## Crystals of space group Pm-3n, with calculated volume per atom and density

Listed below are 17 crystals of space group Pm-3n together with their volume per atom and density. The values come from LDA calculations performed in VASP 6.6.1. The mean atomic mass column follows from the formula of each crystal and is included for reference.

| crystal | volume per atom (Å³) | mean atomic mass (u) | density (g/cm³) |
|---|---|---|---|
| Pb | 29.96 | 207.20 | 11.48 |
| Te | 27.22 | 127.60 | 7.78 |
| Cd | 20.26 | 112.41 | 9.21 |
| Ge | 18.54 | 72.63 | 6.50 |
| As | 18.50 | 74.92 | 6.72 |
| LaPd3S4 | 18.19 | 73.30 | 6.69 |
| Nb3Sn | 17.80 | 99.36 | 9.27 |
| Ta | 17.73 | 180.95 | 16.95 |
| Ta3Sb | 17.67 | 166.15 | 15.61 |
| Pt | 15.35 | 195.08 | 21.10 |
| Ti3Pt | 15.02 | 84.67 | 9.36 |
| Mo3Si | 14.18 | 78.98 | 9.25 |
| MgO | 13.91 | 20.15 | 2.41 |
| Zn | 13.75 | 65.38 | 7.90 |
| CaPd3O4 | 11.39 | 52.92 | 7.71 |
| Cu | 11.23 | 63.55 | 9.40 |
| Be | 7.72 | 9.01 | 1.94 |

There is a general tendency for the volume per atom to increase along with the mean atomic mass, with some departures from it. The trend does not hold for Pt and Ge. Although the mean atomic mass of Pt is higher (195.08 u compared with 72.63 u), its volume per atom of 15.35 Å³ is smaller than the 18.54 Å³ of Ge.